### Crystals of space group I4/mmm: calculated mean nearest-neighbour distance, minimum optical phonon frequency and maximum zone-centre phonon frequency without LO shift

In the following table you will find 9 crystals of space group I4/mmm together with their mean nearest-neighbour distance, minimum optical phonon frequency and maximum zone-centre phonon frequency without LO shift. All of these numbers were calculated with SevenNet-l3i5+D3(BJ) in SevenNet.

| crystal | mean nearest-neighbour distance (Å) | min. optical phonon at Γ (cm⁻¹) | max. phonon at Γ, no LO shift (cm⁻¹) |
|---|---|---|---|
| Li2MgTa2O7 | 2.0231 | −238.8 | 815 |
| Y2TeO2 | 2.4775 | 65.2 | 493 |
| Na2La2Sn3O10 | 2.0981 | −97.1 | 766 |
| Na5Cl4F | 2.5612 | −109.3 | 245 |
| Na2La2Zr3O10 | 2.1215 | −135.0 | 797 |
| Li2MgSb2O7 | 2.0211 | −196.5 | 836 |
| Cu5Cl4F | 2.2821 | −130.3 | 260 |
| Gd2TeO2 | 2.5025 | 63.9 | 486 |
| La2TeO2 | 2.6088 | 76.0 | 412 |

Of all the crystals here, La2TeO2 has the largest mean nearest-neighbour distance (2.6088 Å), while Li2MgSb2O7 has the smallest (2.0211 Å). As a tendency, the maximum zone-centre phonon frequency without LO shift falls as the mean nearest-neighbour distance rises in this table. Compare Gd2TeO2 with Cu5Cl4F. Although Gd2TeO2 has the larger mean nearest-neighbour distance, 2.5025 Å against 2.2821 Å, its maximum zone-centre phonon frequency without LO shift of 486 cm⁻¹ is higher than that of Cu5Cl4F, 260 cm⁻¹. Where you see a negative phonon frequency in the table, read it as an imaginary frequency. It shows that the structure is not stable in this form.